**Young's modulus, formation energy, bulk modulus and mean nearest-neighbour distance of crystals of space group P-6 that contain phosphorus**

This file holds Young's modulus, formation energy, bulk modulus and mean nearest-neighbour distance for 12 crystals of space group P-6 that contain phosphorus. The values come from PET-OMat-S calculations run in UPET.

| crystal | Young's modulus (GPa) | formation energy (eV/atom) | bulk modulus (GPa) | mean nearest-neighbour distance (Å) |
|---|---|---|---|---|
| Fe6AsP2 | 216 | -0.34 | 195.5 | 2.267 |
| Fe6As2P | 145 | -0.17 | 159.7 | 2.295 |
| GaNi6SnP | 133 | -0.34 | 157.1 | 2.325 |
| Hf3Ru3BiAsP | 162 | -0.59 | 150.3 | 2.575 |
| Ca3Ag3AsP2 | 95 | -0.76 | 63.6 | 2.793 |
| Ca6Ag6As5P | 91 | -0.77 | 59.7 | 2.833 |
| Si3Ge3P8 | 62 | 0.16 | 59.3 | 2.293 |
| Ca3Au3Sb2P | 51 | -0.77 | 58.4 | 2.828 |
| Ca3Ag3SbP2 | 83 | -0.71 | 58.1 | 2.830 |
| Ca3Ag3Sb2P | 75 | -0.70 | 53.5 | 2.873 |
| Mg3Hg3As2P | 24 | -0.14 | 50.8 | 2.800 |
| Si3Sn3P8 | 53 | 0.17 | 49.4 | 2.351 |

Of the crystals listed, 5 contain calcium. On average their formation energy is -0.74 eV/atom. The other crystals average -0.18 eV/atom. Sorting by formation energy roughly reverses the order by mean nearest-neighbour distance. Crystals with a higher formation energy mostly have a smaller mean nearest-neighbour distance. One exception is Si3Sn3P8. It has a higher formation energy than Fe6AsP2 (0.17 eV/atom against -0.34 eV/atom), but its mean nearest-neighbour distance is larger (2.351 Å against 2.267 Å).